Crystals of space group P4/mmm that contain nitrogen: minimum direct gaps

For 11 crystals of space group P4/mmm that contain nitrogen I ran HSE06@PBE calculations in GPAW 26.7.0. The table gives the resulting minimum direct gaps. I relaxed all crystal structures with PBEsol before these calculations. Unlike the other columns, the mean atomic mass needs no calculation. The formula gives it.

```
crystal,mean atomic mass (u),minimum direct gap (eV)
Sr6TeCN2,69.3,0.7
Ca6TeCN2,40.8,1.1
Ag4BN2Cl,63.2,1.2
Sr6SbPN2,70.6,1.3
YAl7N8,24.4,1.7
Na4BN2Cl,20.8,2.1
GaAlN2,31.2,3.4
Al2GaInN4,36.8,3.5
Li4BN2Cl,12.8,3.7
KN3,20.3,4.8
Al7InN8,26.0,5.0
```

Al7InN8 has the largest minimum direct gap in the table, 5.0 eV. Sr6TeCN2 has the smallest, 0.7 eV. Crystals with a larger minimum direct gap mostly have a lower mean atomic mass. One exception: Al2GaInN4 has a larger minimum direct gap than YAl7N8, 3.5 eV against 1.7 eV, but its mean atomic mass is higher, 36.8 u against 24.4 u. The tendency fails likewise for Sr6SbPN2 and Ca6TeCN2. Of the two, Sr6SbPN2 has the larger minimum direct gap (1.3 eV versus 1.1 eV), but its mean atomic mass is higher, at 70.6 u versus 40.8 u.